**Maximum atomic spin moment, defect formation energy, maximum shift of a host atom and outward shift of the neighbours of strontium vacancies**

We calculated the maximum atomic spin moment, defect formation energy, maximum shift of a host atom and outward shift of the neighbours of 6 strontium vacancies with PBE. The runs were done in VASP. The table shows the results.

```
crystal    crystal structure                                                               defect  max. spin moment of an atom (μB)  defect formation energy (eV)  max. shift of a host atom (Å)  mean outward shift of neighbours (Å)
Sr2NbRuO6               I4/m                                         Sr vacancy, cell of 29 atoms                               1.2                           4.6                          0.267                                  0.04
SrHfFe2O6                 R3                                         Sr vacancy, cell of 39 atoms                               3.7                           6.3                          0.316                                  0.03
SrTiO3      cubic perovskite                                         Sr vacancy, cell of 39 atoms                               0.0                           8.3                          0.075                                  0.08
Sr2SnS4                 Ama2                           Sr vacancy (6-fold site), cell of 27 atoms                               0.3                           6.9                          0.690                                  0.27
Sr2ZrSnO6               I4/m                                         Sr vacancy, cell of 29 atoms                               0.2                           8.7                          0.271                                  0.13
Sr2TiO4                 Fmmm  Sr vacancy, −2% biaxial strain in the (110) plane, cell of 34 atoms                               0.2                           7.8                          0.241                                  0.12
```

The defect formation energy and the maximum atomic spin moment tend to move in opposite directions. A higher defect formation energy mostly goes with a smaller maximum atomic spin moment. The Sr vacancy in SrHfFe2O6 is an exception. Its defect formation energy is higher than that of the Sr vacancy in Sr2NbRuO6 (6.3 eV against 4.6 eV). But its maximum atomic spin moment is larger: 3.7 μB against 1.2 μB. The maximum atomic spin moment is largest for the Sr vacancy in SrHfFe2O6 (3.7 μB) and smallest for the Sr vacancy in SrTiO3 (0.0 μB). All defects are neutral. Atoms are exchanged with the pure elements.